I ran PBEsol calculations in VASP for 8 crystals of four elements. The table gives their formation energy and volume per atom. Mean atomic mass needs no calculation here. The formula alone gives it. One limit applies to the whole list. The calculations do not show whether the crystals can be made, and some are only on paper.

```
crystal             mean atomic mass (u)  formation energy (eV/atom)  volume per atom (Å³)
ZrHfNb2O8 (I-42m)                     49                       -3.01                 10.61
Hf3VC2N2 (P3m1)                       80                       -0.79                 11.34
TaNbW2O8 (Cmm2)                       64                       -2.33                 11.41
ZnGa2SnO6 (P-6m2)                     42                       -1.44                 11.53
SnPbSeO2 (I4mm)                       87                       -0.95                 17.48
CuAgSb2S4 (Pmn2_1)                    68                       -0.24                 21.24
Ga4In2As5P (Cm)                       76                       -0.27                 23.97
CaLaSn5Pb (Pmmm)                     122                       -0.54                 26.61
```

- CaLaSn5Pb comes out with the largest volume per atom, 26.61 Å³. At the other end is ZrHfNb2O8, with 10.61 Å³.
- Crystals with a larger volume per atom mostly have a higher formation energy as well. It is a tendency, not a strict rule.
- Against this, ZnGa2SnO6 has a larger volume per atom than Hf3VC2N2 (11.53 Å³ against 11.34 Å³). Its formation energy, -1.44 eV/atom, is lower than that of Hf3VC2N2, -0.79 eV/atom.
- Likewise, CaLaSn5Pb and CuAgSb2S4 do not follow it. For volume per atom, CaLaSn5Pb comes out at 26.61 Å³ and CuAgSb2S4 at 21.24 Å³, so CaLaSn5Pb has the larger volume per atom. For formation energy, CaLaSn5Pb gives -0.54 eV/atom and CuAgSb2S4 gives -0.24 eV/atom, so the formation energy of CaLaSn5Pb is lower.
- Hf3VC2N2 and TaNbW2O8 have nearly the same volume per atom, 11.34 Å³ and 11.41 Å³. Their formation energy differs clearly, -0.79 eV/atom against -2.33 eV/atom.